For 8 crystals that contain strontium, the density of states near the Fermi level and formation energy listed here were calculated with PBEsol, using VASP 6.6.1.

| crystal | structure | DOS within 0.2 eV of the Fermi level (states/eV per atom) | formation energy (eV/atom) |
|---|---|---|---|
| SrTaNb2O6 | Amm2 | 0.322 | -2.4107 |
| SrHf5 | P2/m | 1.231 | 0.3544 |
| SrAl2Si2 | P-3m1 | 0.151 | -0.3041 |
| SrCoNO2 | P4/mmm | 0.744 | -1.1203 |
| SrEuTi2O6 | I-42m | 1.070 | -3.3051 |
| BaSrTa2O6 | Amm2 | 0.244 | -2.8171 |
| SrPd2GeAs | I4mm | 0.485 | -0.7805 |
| SrNiAgAs2 | I-4m2 | 0.365 | -0.4916 |

In this table the density of states near the Fermi level and the formation energy show no clear relation. The density of states near the Fermi level ranges from 0.151 states/eV per atom for SrAl2Si2 to 1.231 states/eV per atom for SrHf5.